# Calculated band gap, density and mean nearest-neighbour distance for crystals of two elements

For each of 7 crystals of two elements, the table gives the band gap, density and mean nearest-neighbour distance as calculated with revPBE+D3(BJ) in CP2K 2026.2.

| crystal | structure | band gap (eV) | density (g/cm³) | mean nearest-neighbour distance (Å) |
|---|---|---|---|---|
| InAg3 | Cu3Au type | 0.000 | 10.39 | 2.9153 |
| CdSe | zinc blende | 0.704 | 5.60 | 2.6408 |
| CdTe | zinc blende | 0.820 | 5.84 | 2.8096 |
| BAs | wurtzite | 1.177 | 5.37 | 2.0448 |
| CdS | zinc blende | 1.231 | 4.80 | 2.5314 |
| AlSb | zinc blende | 1.282 | 4.35 | 2.6423 |
| ZnSe | wurtzite | 1.463 | 5.34 | 2.4411 |

Where the density is higher, the band gap is mostly smaller. CdTe does not follow this: its density is higher than that of CdSe (5.84 g/cm³ against 5.60 g/cm³), yet its band gap is larger (0.820 eV against 0.704 eV).

Along CdS 1.231 eV, CdSe 0.704 eV, CdTe 0.820 eV, where one element moves down its group, the band gap follows no steady trend. The band gap is largest for ZnSe (1.463 eV) and smallest for InAg3 (0.000 eV).

Band gaps calculated with revPBE+D3(BJ) are usually smaller than measured ones.